## Crystals that contain aluminium compared by Poisson's ratio, Debye temperature, shear modulus and mean nearest-neighbour distance

For 6 crystals that contain aluminium, the following table gives the Poisson's ratio, Debye temperature, shear modulus and mean nearest-neighbour distance as calculated with MACE-MPA-0 in MACE 0.3.16.

| crystal | structure | Poisson's ratio | elastic Debye temperature (K) | shear modulus (GPa) | mean nearest-neighbour distance (Å) |
|---|---|---|---|---|---|
| Li2LaAl3 | P6/mmm | 0.20 | 427.18 | 41 | 2.80 |
| Ti3Al8Mo | Amm2 | 0.28 | 546.22 | 68 | 2.70 |
| Al7BSb4As4 | Pm | 0.32 | 279.77 | 25 | 2.47 |
| Ti4Al3C6 | P6_3/mmc | 0.24 | 873.44 | 139 | 2.07 |
| Nd2TiAlO6 | P4/mmm | 0.29 | 553.88 | 94 | 2.06 |
| LaScAlBiO6 | R3 | 0.34 | 390.86 | 49 | 2.05 |

The shear modulus and the Debye temperature mostly go up together in this table: a higher shear modulus usually comes with a higher Debye temperature. Not every crystal fits, though. LaScAlBiO6 has a higher shear modulus than Li2LaAl3 (49 GPa against 41 GPa), yet a lower Debye temperature (390.86 K against 427.18 K). The mean shear modulus is 100 GPa among the 3 crystals that contain titanium, compared with 38 GPa among the rest.